The following data cover 19 crystals that contain bismuth. Their band gaps were calculated with PBE0, using VASP. The structures used had previously been relaxed with PBEsol. Unlike the other values, the mean atomic mass is fixed by the formula and was not calculated.

| crystal | mean atomic mass (u) | band gap (eV) |
|---|---|---|
| AlGaBi2 (P-4m2) | 128.67 | 0.67 |
| TaNb3Bi2As2 (Cm) | 128.43 | 0.00 |
| SrCa2BiN (P4/mmm) | 78.15 | 1.44 |
| Li2VBiO6 (R3) | 36.98 | 3.05 |
| LuNiBi (half-Heusler) | 147.55 | 0.89 |
| NaTi2BiO6 (P4mm) | 42.37 | 4.48 |
| ScBiO3 (P3m1) | 60.39 | 3.01 |
| Zr2AuBiO6 (P4/mmm) | 68.44 | 1.60 |
| Li3BiTe3 (R3c) | 87.51 | 2.84 |
| LiZr2BiSe6 (Pmm2) | 87.22 | 1.74 |
| Cs2AgBiCl6 (Fm-3m) | 79.54 | 3.46 |
| Li3BiS3 (R3c) | 46.57 | 4.15 |
| Sr2ScBiO6 (C2/c) | 52.52 | 4.22 |
| NaSrHfBiO6 (F-43m) | 59.41 | 3.97 |
| Sc2AlBiO6 (P-6m2) | 42.19 | 3.52 |
| Sr2TaBiO6 (R-3) | 66.12 | 4.19 |
| Ga2InBiO6 (R3) | 55.92 | 3.61 |
| SrZrPd2Bi2 (R3m) | 134.94 | 0.85 |
| NaLiBi2O6 (R3) | 54.39 | 2.25 |

Of the crystals listed, NaTi2BiO6 has the largest band gap (4.48 eV) and TaNb3Bi2As2 the smallest band gap (0.00 eV). Crystals with a higher mean atomic mass tend to have a smaller band gap. One departure from the tendency involves Sr2TaBiO6 and Li2VBiO6. Although Sr2TaBiO6 has the higher mean atomic mass of the two, at 66.12 u against 36.98 u, its band gap of 4.19 eV is larger than the 3.05 eV of Li2VBiO6. With mean atomic masses of 78.15 u and 79.54 u, SrCa2BiN and Cs2AgBiCl6 are hardly distinguishable by mean atomic mass, yet the band gap is 1.44 eV for the one and 3.46 eV for the other.